Each row gives one of 13 films with (110) faces, with the density of states near the Fermi level and maximum atomic spin moment calculated with RPBE in GPAW. Relaxation of the crystal structures was done first, with PBEsol.

| crystal | crystal structure | film | DOS within 0.2 eV of the Fermi level (states/eV per atom) | max. spin moment of an atom (μB) |
|---|---|---|---|---|
| Ti2In3N5(110) | – | 8 Å, Ti at the surface | 0.461 | 0.412 |
| Mn2FeCuPd2Si2(110) | – | 8 Å, Cu at the surface | 0.487 | 3.856 |
| Co3Cu2Si4(110) | – | 11 Å, Cu at the surface | 0.562 | 0.360 |
| BaMnAu2(110) | P4/mmm | 7.3 Å | 0.612 | 4.033 |
| MgFeCuMo(110) | P4mm | 3.7 Å | 0.625 | 2.582 |
| VPtSi(110) | – | 8 Å, Si at the surface | 0.704 | 1.700 |
| ScTaFeRu(110) | P4mm | 8.7 Å | 0.797 | 0.910 |
| FePd(110) | P4/mmm | 9.4 Å | 0.858 | 3.082 |
| Fe3Sn(110) | Fm-3m | 6.3 Å | 0.931 | 2.508 |
| TiAu(110) | Pmma | 6.1 Å | 1.036 | 0.862 |
| FeCu(110) | P4/mmm | 3.5 Å | 1.066 | 2.712 |
| Ti2W3(110) | – | 11 Å, Ti at the surface | 1.097 | 0.239 |
| ZnCo2Sn(110) | P4/mmm | 4.3 Å | 1.255 | 1.363 |

The maximum atomic spin moment does not follow the density of states near the Fermi level in any clear way here. Crystals that contain titanium, 3 in number, average 0.504 μB in maximum atomic spin moment. The remaining ones average 2.311 μB. BaMnAu2(110) has the largest maximum atomic spin moment in the table (4.033 μB). The smallest belongs to Ti2W3(110) (0.239 μB).